Computed band gap and effective hole mass of crystals that contain zinc

The table lists the band gap and effective hole mass of 10 crystals that contain zinc, which we calculate with LDA in GPAW. Before these calculations, we relax the crystal structures with PBEsol. The mean atomic mass does not come from the calculations. It follows from the formula.

```
crystal             mean atomic mass (u)  band gap (eV)  hole mass (mₑ)
Zn2GeO3 (P6_3mc)                      42           0.82             2.8
Sr2MgZnF8 (P4/mmm)                    35           4.20             2.0
ZnSn5O6 (Cm)                          63           0.88             0.9
Mg2ZnCdS4 (Pm)                        44           1.88             0.4
ZnPbS2 (Cm)                           84           0.92             0.4
MgZnSe2 (R3m)                         62           1.45             0.3
Zn2Cd2SeS3 (P3m1)                     66           0.57             0.3
Mg2ZnCdSe4 (Pm)                       68           1.21             0.3
MgZn4Se5 (R3m)                        68           1.24             0.3
Zn4CdSe5 (R3m)                        77           0.67             0.2
```

The effective hole mass is largest for Zn2GeO3, at 2.8 mₑ, and smallest for Zn4CdSe5, at 0.2 mₑ. Crystals with a larger effective hole mass mostly have a lower mean atomic mass.

A comparison of ZnPbS2 and MgZnSe2 runs against this tendency. ZnPbS2 has the larger effective hole mass of the two (0.4 mₑ against 0.3 mₑ), while its mean atomic mass (84 u) is higher than that of MgZnSe2 (62 u). The mean effective hole mass is 0.3 mₑ among the 5 crystals that contain selenium and 1.3 mₑ among the others. The method LDA tends to yield band gaps smaller than those found in measurements. We do not establish here that all of these crystals can be made. Some of them exist only on paper.